# The minimum optical phonon frequency, volume per atom and formation energy of crystals of space group F-43m

The following table gives calculated values for 12 crystals of space group F-43m: the minimum optical phonon frequency, volume per atom and formation energy, obtained with PET-OMAD-S in UPET.

| crystal | min. optical phonon at Γ (cm⁻¹) | volume per atom (Å³) | formation energy (eV/atom) |
|---|---|---|---|
| HfAlIrRu | 172 | 15.05 | −0.926 |
| Li2AgPb | 109 | 18.25 | −0.282 |
| Si7SnC8 | 149 | 10.99 | −0.074 |
| Li2CdPt | 131 | 15.58 | −0.421 |
| LiGaAgPt | 134 | 14.74 | −0.422 |
| LiCd2Ge | 78 | 19.09 | −0.061 |
| LiIn2Ge | 60 | 21.40 | −0.028 |
| Li2AgGe | 141 | 14.74 | −0.343 |
| Li2AgSn | 126 | 17.00 | −0.400 |
| Li2InIr | 151 | 15.14 | −0.248 |
| TiAlWMo | 129 | 15.28 | −0.098 |
| Li2AuSn | 116 | 16.63 | −0.556 |

The minimum optical phonon frequency ranges from 60 cm⁻¹ for LiIn2Ge to 172 cm⁻¹ for HfAlIrRu. On the whole, the volume per atom and the minimum optical phonon frequency move in opposite directions: where the volume per atom is larger, the minimum optical phonon frequency is mostly lower. Compare Li2InIr with LiGaAgPt: the volume per atom is larger for Li2InIr (15.14 Å³) than for LiGaAgPt (14.74 Å³), while the minimum optical phonon frequency of Li2InIr (151 cm⁻¹) is higher than that of LiGaAgPt (134 cm⁻¹). This is an exception to the tendency. The tendency is broken once more by HfAlIrRu and Si7SnC8. For HfAlIrRu we find a volume per atom of 15.05 Å³, and for Si7SnC8 one of 10.99 Å³, so HfAlIrRu has the larger volume per atom. Its minimum optical phonon frequency, however, is 172 cm⁻¹ and therefore higher than the 149 cm⁻¹ found for Si7SnC8. Consider Li2AgGe 141 cm⁻¹, Li2AgSn 126 cm⁻¹, Li2AgPb 109 cm⁻¹. Replacing one element with the next one down its group lowers the minimum optical phonon frequency at every step. These results do not tell us whether each crystal can actually be made. Some of them are known only from calculations.